**Ionisation energy, electron affinity and band gap of films with (11-20) faces that contain sulfur**

The following table collects calculated ionisation energy, electron affinity and band gap for 7 films with (11-20) faces that contain sulfur. We obtain them with PBE in CP2K. r2SCAN provides the relaxed crystal structures that these calculations start from.

```
crystal           crystal structure    film  ionisation energy (eV)  electron affinity (eV)  band gap (eV)
CsLiS(11-20)               P6_3/mmc   8.5 Å                    3.56                    1.49           2.07
BaNa2S2(11-20)                P-3m1  13.6 Å                    4.36                    1.95           2.42
KYS2(11-20)                    R-3m   6.1 Å                    4.27                    2.50           1.78
Hg5Te2S3(11-20)                 R3m   4.4 Å                    5.20                    3.60           1.60
MgCdS2(11-20)                  P3m1  10.2 Å                    6.29                    3.92           2.37
CdPbSeS(11-20)                 P3m1   8.1 Å                    5.37                    3.92           1.45
Cd2HgTeS2(11-20)               P3m1   6.4 Å                    5.40                    3.94           1.46
```

The electron affinity and the ionisation energy tend to rise together: a larger electron affinity usually comes with a higher ionisation energy. Compare KYS2(11-20) with BaNa2S2(11-20): the electron affinity is 2.50 eV for KYS2(11-20) and 1.95 eV for BaNa2S2(11-20), while the ionisation energy is 4.27 eV and 4.36 eV. So the crystal with the larger electron affinity here has the lower ionisation energy. The mean ionisation energy is 5.69 eV among the 3 crystals that contain cadmium, compared with 4.35 eV among the others. Of all entries, MgCdS2(11-20) has the highest ionisation energy, at 6.29 eV, and CsLiS(11-20) the lowest ionisation energy, at 3.56 eV.